Calculated defect formation energy, maximum shift of a host atom and outward shift of the neighbours are given for 13 point defects in crystals that contain nitrogen. The calculations were done with PET-OMat-S+D3(BJ) in UPET 0.3.1.

```
crystal      crystal structure                                                                              defect  defect formation energy (eV)  max. shift of a host atom (Å)  mean outward shift of neighbours (Å)
InAlN2                    P3m1                                                        Al vacancy, cell of 35 atoms                          8.74                           0.41                                 0.293
Li3N                    P6/mmm  Li vacancy (2-fold site), +1% biaxial strain in the (0001) plane, cell of 31 atoms                          2.87                           0.06                                 0.035
AlIn5N6                   P3m1                                          In vacancy (site 1 of 5), cell of 35 atoms                          6.31                           0.21                                 0.152
Al3Ga2InN6                  Cm                                          Al vacancy (site 3 of 3), cell of 35 atoms                          9.52                           0.26                                 0.232
Si2GeSn3N8                  Pm                                   Si-on-Sn antisite (site 1 of 3), cell of 28 atoms                         -3.10                           0.36                                -0.257
LiH2N                      I-4                                           H vacancy (site 1 of 2), cell of 31 atoms                          2.56                           0.58                                 0.025
Mg2SiSnN4                  I-4                                          Mg vacancy (site 1 of 2), cell of 31 atoms                          5.85                           0.20                                 0.197
Ge2SiN4                  I-42d                                                        Ge vacancy, cell of 27 atoms                          8.22                           0.13                                 0.053
TaNbAl2N4O2                 P1                                           N vacancy (site 4 of 4), cell of 29 atoms                          3.72                           0.25                                -0.126
Y2Sc2AlN5                 R-3m                                                  Sc-on-Y antisite, cell of 30 atoms                         -0.60                           0.11                                -0.083
SiGe5N8                     Cc                                           N vacancy (site 2 of 8), cell of 27 atoms                          3.53                           0.18                                -0.032
Sc3InN4                  Pm-3m                                                 In-on-Sc antisite, cell of 32 atoms                          4.51                           0.08                                 0.052
ZrIN                      R-3m                                                         N vacancy, cell of 23 atoms                          3.23                           0.08                                 0.049
```

In most cases, a larger outward shift of the neighbours goes with a higher defect formation energy. Exceptions may occur. Against this tendency, the defect formation energy of the Li vacancy in Li3N (2.87 eV) is lower than that of the N vacancy in TaNbAl2N4O2 (3.72 eV), although the Li vacancy in Li3N has a larger outward shift of the neighbours (0.035 Å against -0.126 Å). The outward shift of the neighbours ranges from -0.257 Å for the Si-on-Sn antisite in Si2GeSn3N8 to 0.293 Å for the Al vacancy in InAlN2.

The defect energies are for neutral defects, with atoms exchanged with the pure elements.